### Calculated maximum gap near the Fermi level and distance to the site's neighbours for point defects in crystals that contain sulfur

For 9 point defects in crystals that contain sulfur, the maximum gap near the Fermi level and distance to the site's neighbours were calculated with SCAN in VASP 6.6.1 and are given in the table.

| crystal | crystal structure | defect | max. gap near the Fermi level (eV) | mean distance to neighbours (Å) |
|---|---|---|---|---|
| CsCSN | Pnma | 25% B | 3.650 | 1.317 |
| PdPtS2 | Pmmm | 16.7% P | 0.355 | 2.280 |
| MoSeS | – | 25% Bi, sheet | 0.270 | 2.723 |
| Hf2SnSe3S3 | – | Te-doped, sheet, cell of 27 atoms | 0.528 | 2.889 |
| Pb2SeS | R-3m | Bi-doped, +1.5% biaxial strain in the (0001) plane, cell of 28 atoms | 0.547 | 2.927 |
| Pb5Se4S | Immm | 25% P | 0.246 | 2.936 |
| ZrSn3S8 | R-3m | 3.12% Sb | 0.355 | 3.041 |
| Pb2TeS | R-3m | Se-doped, −1.5% biaxial strain in the (0001) plane, cell of 28 atoms | 0.605 | 3.070 |
| SnPb3S4 | P4/mmm | 25% I | 0.478 | 3.182 |

Among the crystals listed, the maximum gap near the Fermi level is largest for CsCSN with 25% B at 3.650 eV and smallest for Pb5Se4S with 25% P at 0.246 eV. Sorting by the distance to the site's neighbours does not bring the maximum gap near the Fermi level into any recognisable order.